# Effective hole mass and formation energy of crystals of space group Cm that contain carbon

We calculate the effective hole mass and formation energy of 6 crystals of space group Cm that contain carbon. We use PBE and run the calculations in GPAW. The table below shows the results.

```
crystal,hole mass (mₑ),formation energy (eV/atom)
Si2Ge3C5,0.4,0.2973
HfTiSi8C10,0.8,-0.1396
TiSiC2,0.9,-0.1206
ZrHfSi8C10,0.7,-0.1182
Si3Pb2C5,0.6,0.5467
ZrSiC2,1.6,-0.2149
```

The formation energy ranges from -0.2149 eV/atom for ZrSiC2 to 0.5467 eV/atom for Si3Pb2C5. Crystals with a larger effective hole mass mostly have a lower formation energy. HfTiSi8C10 has an effective hole mass of 0.8 mₑ and a formation energy of -0.1396 eV/atom. TiSiC2 has a larger effective hole mass, 0.9 mₑ. Its formation energy, -0.1206 eV/atom, is nonetheless higher. This pair goes against the trend.